## Calculated elastic constant C44 and volume per atom, crystals with the Heusler structure

The table lists elastic constant C44 and volume per atom for 14 crystals with the Heusler structure. I calculated all values with MACE-MPA-0 in MACE 0.3.16.

```json
[
  {"crystal": "LiGa2Au", "C44 (GPa)": 26.3, "volume per atom (Å³)": 16.5},
  {"crystal": "V2FeMo", "C44 (GPa)": 75.6, "volume per atom (Å³)": 13.2},
  {"crystal": "TiNbAl2", "C44 (GPa)": 46.9, "volume per atom (Å³)": 16.9},
  {"crystal": "Lu2MgGa", "C44 (GPa)": 43.3, "volume per atom (Å³)": 23.2},
  {"crystal": "TaAl2Ni", "C44 (GPa)": 31.4, "volume per atom (Å³)": 14.2},
  {"crystal": "AlRu2Mo", "C44 (GPa)": 123.2, "volume per atom (Å³)": 14.3},
  {"crystal": "Li2LaCd", "C44 (GPa)": 8.8, "volume per atom (Å³)": 23.5},
  {"crystal": "ZrCu2Ag", "C44 (GPa)": 71.3, "volume per atom (Å³)": 16.1},
  {"crystal": "Fe2CoRh", "C44 (GPa)": 126.5, "volume per atom (Å³)": 12.7},
  {"crystal": "GaCoCu2", "C44 (GPa)": 104.9, "volume per atom (Å³)": 12.3},
  {"crystal": "MnInCu2", "C44 (GPa)": 72.1, "volume per atom (Å³)": 15.1},
  {"crystal": "Ca2NdIn", "C44 (GPa)": 19.1, "volume per atom (Å³)": 31.2},
  {"crystal": "Ni2AuPb", "C44 (GPa)": 42.6, "volume per atom (Å³)": 15.8},
  {"crystal": "NiAg2Sn", "C44 (GPa)": 46.2, "volume per atom (Å³)": 17.2}
]
```

The volume per atom and the elastic constant C44 tend to move in opposite directions here. One exception: TiNbAl2 has a larger volume per atom than TaAl2Ni, 16.9 Å³ against 14.2 Å³, but its elastic constant C44 is higher, 46.9 GPa against 31.4 GPa. The elastic constant C44 is highest for Fe2CoRh, with 126.5 GPa, and lowest for Li2LaCd, with 8.8 GPa. The volume per atom hardly differs between TaAl2Ni (14.2 Å³) and AlRu2Mo (14.3 Å³). The elastic constant C44 does: 31.4 GPa against 123.2 GPa.